## Electron affinity, ionisation energy and minimum direct gap for sheets that contain selenium

VASP was used with HSEsol to calculate the electron affinity, ionisation energy and minimum direct gap of the 6 sheets that contain selenium tabulated below. The calculations use structures previously relaxed with a different method, rev-vdW-DF2.

```
crystal,form,electron affinity (eV),ionisation energy (eV),minimum direct gap (eV)
W2SeS3,2 layers,3.559,5.404,2.21
Mo2Te3Se,2 layers,3.674,5.006,1.55
PtSnSe4,2 layers,4.775,6.006,1.38
PbSe,4 layers,3.527,4.879,1.36
SnSe,3 layers,3.595,4.742,1.33
MgIn2Se4,2 layers,4.659,5.967,1.32
```

In most cases, the entries with a higher ionisation energy are also those with a larger electron affinity. One counter-example is W2SeS3, whose ionisation energy of 5.404 eV is higher than the 5.006 eV of Mo2Te3Se. Even so, its electron affinity is smaller, at 3.559 eV compared with 3.674 eV.